Computed values for crystals that contain mercury: minimum optical phonon frequency and density of states near the Fermi level

Here we have 8 crystals that contain mercury. For each one the table gives the minimum optical phonon frequency and density of states near the Fermi level. These are calculated values, from PBE runs in SIESTA.

```
crystal        structure  min. optical phonon at Γ (cm⁻¹)  DOS within 0.2 eV of the Fermi level (states/eV per atom)
Cd2Hg2SO3         P4/mmm                            -37.1                                                        0.1
LiHgO             P4/mmm                            126.5                                                        0.2
CdHgS2            P4/mmm                             45.3                                                        0.2
Li3Hg              Fm-3m                            188.9                                                        0.4
MnHgSi      half-Heusler                            157.6                                                        0.5
NaScInHg          P4/nmm                             28.1                                                        0.5
BaHgBi             P-6m2                            -38.0                                                        0.8
Ca4Li2CdHg          R-3m                             50.0                                                        0.9
```

In this table, knowing the density of states near the Fermi level of a crystal tells you little about its minimum optical phonon frequency. The two are not clearly linked. Start with the extremes. Li3Hg has the highest minimum optical phonon frequency in the table, at 188.9 cm⁻¹. BaHgBi has the lowest, at -38.0 cm⁻¹. Phonon frequencies should be real. Where the table shows a negative value, the frequency is in fact imaginary. That is the sign of a structure that is not stable in this form.